The 14 crystals that contain zirconium below are listed with their volume per atom and formation energy, computed by SevenNet-l3i5 in SevenNet. The column of mean atomic mass is obtained directly from the composition.

| crystal | structure | volume per atom (Å³) | mean atomic mass (u) | formation energy (eV/atom) |
|---|---|---|---|---|
| ZrTa | Cmmm | 20.32 | 136 | 0.1964 |
| ZrTaMo | Cmmm | 18.78 | 123 | 0.1061 |
| Zr3HfSe8 | P1 | 23.40 | 90 | −1.2222 |
| Zr3N | P6_322 | 18.49 | 72 | −0.9996 |
| Zr3C | P6_322 | 19.34 | 71 | −0.4996 |
| Ba3ZrHf2O9 | P4/mmm | 15.04 | 67 | −3.3312 |
| Zr2TaC3 | P-6m2 | 14.84 | 67 | −0.5490 |
| BaZr2PbO6 | Amm2 | 15.34 | 62 | −2.8216 |
| CsLaZr2O6 | Amm2 | 15.22 | 55 | −3.0802 |
| Sr2ZrNbO6 | P4/mmm | 14.22 | 46 | −2.9537 |
| ZrHfTiNbO8 | P2 | 13.64 | 45 | −3.0569 |
| Zr4Cr3N7 | C2/m | 10.91 | 44 | −1.0583 |
| ZrTi3Si8 | Cm | 15.02 | 38 | −0.5863 |
| Zr2SiGeO8 | Cmm2 | 11.01 | 34 | −2.5767 |

Of the crystals listed, Zr3HfSe8 has the largest volume per atom (23.40 Å³) and Zr4Cr3N7 the smallest (10.91 Å³). A higher mean atomic mass mostly goes with a larger volume per atom in these crystals. Counter to this, Zr2TaC3 combines a higher mean atomic mass than CsLaZr2O6 (67 u against 55 u) with a smaller volume per atom (14.84 Å³ against 15.22 Å³). Mean volume per atom: 14.08 Å³ for the 6 crystals that contain oxygen, 17.64 Å³ for the rest.